Results for crystals that contain nickel: densities of states near the Fermi level

The densities of states near the Fermi level of 7 crystals that contain nickel were computed with VASP 6.6.1, using PW91, and are shown in the following table. We took the crystal structures from an earlier relaxation with PBE. The mean atomic mass is given by the formula of each crystal and was not computed.

```
crystal            mean atomic mass (u)  DOS within 0.2 eV of the Fermi level (states/eV per atom)
AlNi (Pmmn)                        42.8                                                      0.592
MgZnFeNi (Pmm2)                    51.1                                                      0.637
CoNiSiGe (Pmn2_1)                  54.6                                                      0.388
NiCu3 (R-3m)                       62.3                                                      0.525
CoNiAs2 (P-3m1)                    66.9                                                      0.674
VNiPt (Imm2)                      101.6                                                      0.847
LaNiHgSi (Cmmm)                   106.6                                                      0.680
```

- In most cases, the crystals with a higher density of states near the Fermi level are also those with a higher mean atomic mass.
- The tendency does not hold for AlNi and CoNiSiGe. With 0.592 states/eV per atom against 0.388 states/eV per atom, AlNi has the higher density of states near the Fermi level, but with 42.8 u against 54.6 u, its mean atomic mass is lower.
- Although CoNiAs2 and LaNiHgSi agree closely in density of states near the Fermi level (0.674 states/eV per atom, 0.680 states/eV per atom), they differ clearly in mean atomic mass (66.9 u, 106.6 u).
- The highest density of states near the Fermi level in the table belongs to VNiPt, at 0.847 states/eV per atom. The lowest belongs to CoNiSiGe, at 0.388 states/eV per atom.